## Table of minimum direct gap, density and volume per atom, crystals of two elements

Calculated values of minimum direct gap, density and volume per atom for 11 crystals of two elements follow. Method: rev-vdW-DF2. Program: VASP. Mean atomic mass is taken from the formula, not from the calculations.

| crystal | minimum direct gap (eV) | mean atomic mass (u) | density (g/cm³) | volume per atom (Å³) |
|---|---|---|---|---|
| SiS2 (CdI2 type) | 1.9 | 30.7 | 2.81 | 18.2 |
| SiTe (Cmc2_1) | 0.4 | 77.8 | 4.58 | 28.2 |
| WS3 (P4/ncc) | 0.8 | 70.0 | 4.80 | 24.2 |
| WSe3 (P4/mbm) | 0.5 | 105.2 | 5.02 | 34.8 |
| SeI (Aea2) | 1.1 | 102.9 | 5.18 | 33.0 |
| As2Se3 (Pnma) | 0.6 | 77.4 | 5.28 | 24.3 |
| ZrSe2 (R-3m) | 1.0 | 83.1 | 5.30 | 26.0 |
| As2Se3 (C2/m) | 0.6 | 77.4 | 5.40 | 23.8 |
| CdI2 (CdI2 type) | 2.3 | 122.1 | 5.64 | 36.0 |
| HgI2 (P4_2/nmc) | 0.9 | 151.5 | 6.17 | 40.7 |
| BiCl (C2/m) | 0.5 | 122.2 | 6.48 | 31.3 |

Across these crystals, the minimum direct gap does not follow the mean atomic mass in any clear way. Mean minimum direct gap: 1.4 eV for the 3 crystals that contain iodine, 0.8 eV for the rest. CdI2 and BiCl have nearly the same mean atomic mass (122.1 u and 122.2 u) but clearly different minimum direct gap (2.3 eV and 0.5 eV). The largest minimum direct gap belongs to CdI2, at 2.3 eV. The smallest minimum direct gap belongs to SiTe, at 0.4 eV.